### Tabulated change in volume per atom and distance to the site's neighbours for point defects in crystals that contain zinc

Collected below are the change in volume per atom and distance to the site's neighbours of 15 point defects in crystals that contain zinc, obtained from PBEsol calculations carried out with VASP 6.6.1.

```
crystal     crystal structure                                               defect  change in volume (%)  mean distance to neighbours (Å)
Cu2ZnSnSe4              I-42m                           Ir-doped, cell of 32 atoms                 -2.06                            2.381
ZnS                    P6_3mc                           Be-doped, cell of 36 atoms                 -1.62                            2.141
Zn3HgTe4                 Amm2                                               25% Sb                 -1.25                            2.662
HfZn2             cubic Laves                                             12.5% Ta                 -1.19                            2.995
Zn6TeSe3S2               P3m1                            P-doped, cell of 36 atoms                 -0.93                            2.288
TiZnO3                    R3c                           Ga-doped, cell of 40 atoms                 -0.22                            2.010
CaZn2P2                  C2/m  8.33% Si, +1.5% biaxial strain in the (11-20) plane                  0.02                            2.433
Mg2Zn3O5                  R3m                                             16.7% Al                  0.72                            1.870
Ba2ZnSb2                 Ibam                           Hg-doped, cell of 30 atoms                  1.13                            2.883
ZnSnO3                   C2/m                                              16.7% N                  1.89                            2.036
Mg2ZnO3                  C2/m                           Cd-doped, cell of 36 atoms                  2.53                            2.245
Zn2TeS                    R3m                           In-doped, cell of 28 atoms                  2.56                            2.756
TiZn2Pd                P4/mmm                                             12.5% In                  3.04                            2.868
Zn2GaCuS4               I-42m                                             12.5% Br                  5.27                            2.594
Zn2CdO3                    R3                           Cl-doped, cell of 24 atoms                  6.38                            2.560
```

Across these crystals, change in volume per atom and distance to the site's neighbours appear to vary independently of one another.